For 10 films with (001) faces we calculated the mean nearest-neighbour distance, surface energy, ionisation energy and electron affinity with PBE, using Quantum ESPRESSO 7.5, and the results are collected in the table below.

```
crystal       crystal structure    film  mean nearest-neighbour distance (Å)  surface energy (J/m²)  ionisation energy (eV)  electron affinity (eV)
LuN(001)              rock salt   9.5 Å                               2.2811                  1.177                     3.3                    2.96
Na4IrO4(001)               I4/m   4.8 Å                               2.0901                  0.411                     3.6                    2.74
LaAsO3(001)              P2_1/m   6.1 Å                               1.9434                  0.373                     5.0                    1.98
TlBr(001)             rock salt  13.5 Å                               3.2042                  0.060                     5.4                    2.76
BiS2(001)                  C2/m   4.4 Å                               2.4051                  0.065                     5.6                    4.12
K3BrCl2(001)               Immm  13.8 Å                               3.1568                  0.268                     5.6                    1.45
ZrO2(001)              I4_1/amd  10.8 Å                               2.0835                  1.096                     5.9                    2.78
CsI3(001)                  Pnma  15.7 Å                               3.1906                  0.055                     6.1                    4.14
TaAlO4(001)                C2/m   6.2 Å                               1.8742                  0.713                     6.8                    2.45
GeO2(001)              P4_12_12  11.0 Å                               1.7398                  1.361                     8.1                    6.04
```

Across the table, the surface energy ranges from 0.055 J/m² for CsI3(001) to 1.361 J/m² for GeO2(001). The surface energy and the mean nearest-neighbour distance broadly move in opposite directions: a higher surface energy usually comes with a smaller mean nearest-neighbour distance. LuN(001) and LaAsO3(001) run against this tendency. Although the surface energy of LuN(001) is higher, 1.177 J/m² as against 0.373 J/m², its mean nearest-neighbour distance (2.2811 Å) is larger than that of LaAsO3(001) (1.9434 Å). The 5 crystals that contain oxygen have a mean surface energy of 0.791 J/m², compared with 0.325 J/m² for the others.